### Computed band gaps for crystals that contain indium

Here are the band gaps of 16 crystals that contain indium, as obtained from PBE+D2 calculations with Quantum ESPRESSO. Before these calculations, the structures had been relaxed with PBE+D3(BJ). The mean atomic mass is given by the composition, so it does not come out of the calculations.

\begin{tabular}{lrr}
\hline
crystal & mean atomic mass (u) & band gap (eV) \\
\hline
In2Te3 (R-3m) & 122.5 & 0.00 \\
InB3N4 (P-6m2) & 25.4 & 0.00 \\
GaInO2 (R3m) & 54.1 & 0.19 \\
Ga3InTe4 (P3m1) & 104.3 & 0.22 \\
InTe (P6\_3/mmc) & 121.2 & 0.25 \\
In4Se3S (P3m1) & 91.0 & 0.38 \\
MgIn2Se4 (R-3m) & 81.4 & 0.40 \\
GaInSe2 (P3m1) & 85.6 & 0.45 \\
Ga3InSe4 (P3m1) & 80.0 & 0.54 \\
In2SeS (P-3m1) & 85.2 & 0.55 \\
InSe (C2/m) & 96.9 & 0.58 \\
GaInSe2 (Cm) & 85.6 & 0.67 \\
MgIn2Se4 (spinel) & 81.4 & 0.90 \\
GaInS2 (R3m) & 62.2 & 0.93 \\
MgIn2Se4 (I-42d) & 81.4 & 1.08 \\
Ga3InS4 (P3m1) & 56.5 & 1.20 \\
\hline
\end{tabular}

Sorting by mean atomic mass does not put the band gap in any recognizable order. Compare Ga3InSe4 and MgIn2Se4 (I-42d): almost equal in mean atomic mass (80.0 u vs. 81.4 u), yet the band gap differs clearly (0.54 eV vs. 1.08 eV). For Ga3InS4 1.20 eV, Ga3InSe4 0.54 eV, Ga3InTe4 0.22 eV, where only one element moves down the group, the band gap goes down each time.